None of the numbers in this table were measured. They are the formation energy, mean nearest-neighbour distance and density of states near the Fermi level of 7 crystals of space group P3m1 that contain germanium, computed with PBEsol in VASP 6.6.1.

\begin{tabular}{lrrr}
\hline
crystal & formation energy (eV/atom) & mean nearest-neighbour distance (Å) & DOS within 0.2 eV of the Fermi level (states/eV per atom) \\
\hline
Ge5Pb2C & 0.656 & 2.422 & 0.299 \\
Ti2SiGe3 & 0.384 & 2.283 & 0.513 \\
BeGeBi2 & 0.297 & 2.580 & 0.190 \\
GeSnPb4 & 0.281 & 2.840 & 0.224 \\
BeGeSb2 & 0.122 & 2.492 & 0.164 \\
BeGeAs2 & -0.092 & 2.299 & 0.075 \\
MgGeSbN & -0.176 & 2.121 & 0.106 \\
\hline
\end{tabular}

Crystals with a higher density of states near the Fermi level tend to have a higher formation energy as well. The tendency does not hold everywhere. Compared with Ge5Pb2C, Ti2SiGe3 has a higher density of states near the Fermi level (0.513 states/eV per atom against 0.299 states/eV per atom) but a lower formation energy (0.384 eV/atom against 0.656 eV/atom). Along BeGeAs2 0.075 states/eV per atom, BeGeSb2 0.164 states/eV per atom, BeGeBi2 0.190 states/eV per atom, which differ only in one element taken from successive rows of the same group, the density of states near the Fermi level increases throughout.